Computed mean nearest-neighbour distance and degree of spin polarisation near the Fermi level for a set of crystals that contain nickel

Listed below are 11 crystals that contain nickel with their mean nearest-neighbour distance and degree of spin polarisation near the Fermi level. All values were computed with r2SCAN using the unnamed plane-wave code.

| crystal | structure | mean nearest-neighbour distance (Å) | degree of spin polarisation (%) |
|---|---|---|---|
| LiNi8 | I4/mmm | 2.43 | 75.54 |
| CaNiF3 | cubic perovskite | 2.20 | 69.82 |
| InNi3 | P6_3/mmc | 2.52 | 60.40 |
| Fe5Ni4Pt | P4/mmm | 2.51 | 55.18 |
| Fe2Co3Ni2Pt | Pmmm | 2.49 | 53.99 |
| SrNi2O3 | Cmmm | 1.98 | 40.62 |
| SrVNiAs2 | I-4m2 | 2.59 | 37.39 |
| NbNiGe2 | P4/nmm | 2.51 | 30.84 |
| Ni2AgIr3 | P3m1 | 2.57 | 12.71 |
| Ni2Pt3Ir5 | Cm | 2.62 | 10.00 |
| Ni2Rh7 | P-31m | 2.62 | 5.41 |

No crystal in the table exceeds the degree of spin polarisation near the Fermi level of LiNi8, which is 75.54 %. None falls below that of Ni2Rh7, which is 5.41 %. The degree of spin polarisation near the Fermi level and the mean nearest-neighbour distance broadly move in opposite directions across the table. An exception is InNi3. With a higher degree of spin polarisation near the Fermi level than SrNi2O3 (60.40 % and 40.62 %), it has the larger mean nearest-neighbour distance (2.52 Å and 1.98 Å).